Fermi velocity, degree of spin polarisation near the Fermi level and density of states near the Fermi level of crystals that contain aluminium

This table contains 13 crystals that contain aluminium with their Fermi velocity, degree of spin polarisation near the Fermi level and density of states near the Fermi level, calculated with PBE in SIESTA. Before the property calculations, each structure was relaxed with PBEsol.

| crystal | structure | mean Fermi velocity (×10⁵ m/s) | degree of spin polarisation (%) | DOS within 0.2 eV of the Fermi level (states/eV per atom) |
|---|---|---|---|---|
| CrAlCo2 | Heusler | 1.31 | 99.3 | 0.9 |
| AlFe | CsCl type | 3.21 | 76.4 | 1.1 |
| AlCo2Pt | Pmmm | 2.31 | 66.2 | 1.2 |
| AlCoNiCu | I-4m2 | 1.83 | 65.2 | 1.2 |
| AlFe2Co | P4/mmm | 2.47 | 60.2 | 0.9 |
| AlCoCu | P3m1 | 2.57 | 50.3 | 0.8 |
| AlFe3 | Fm-3m | 2.70 | 48.6 | 0.8 |
| AlCoAg | P3m1 | 3.07 | 48.1 | 0.8 |
| AlCoAu | P3m1 | 3.11 | 42.9 | 0.7 |
| AlCoAg2 | P3m1 | 3.89 | 40.7 | 0.6 |
| AlFe2Ir | P4/mmm | 2.61 | 38.7 | 0.8 |
| TiAlNiAg | P4mm | 3.74 | 10.0 | 0.8 |
| MnAl2Co | P4/mmm | 3.84 | 2.0 | 0.4 |

Degree of spin polarisation near the Fermi level ranges from 2.0 % for MnAl2Co to 99.3 % for CrAlCo2. Crystals with a higher density of states near the Fermi level tend to have a higher degree of spin polarisation near the Fermi level. AlCoNiCu and CrAlCo2 do not follow this tendency. The density of states near the Fermi level of AlCoNiCu is higher (1.2 states/eV per atom vs. 0.9 states/eV per atom), yet its degree of spin polarisation near the Fermi level is lower than that of CrAlCo2 (65.2 % vs. 99.3 %). The series AlCoCu 50.3 %, AlCoAg 48.1 %, AlCoAu 42.9 % differs in a single element, taken from successive rows of one group. Degree of spin polarisation near the Fermi level decreases throughout.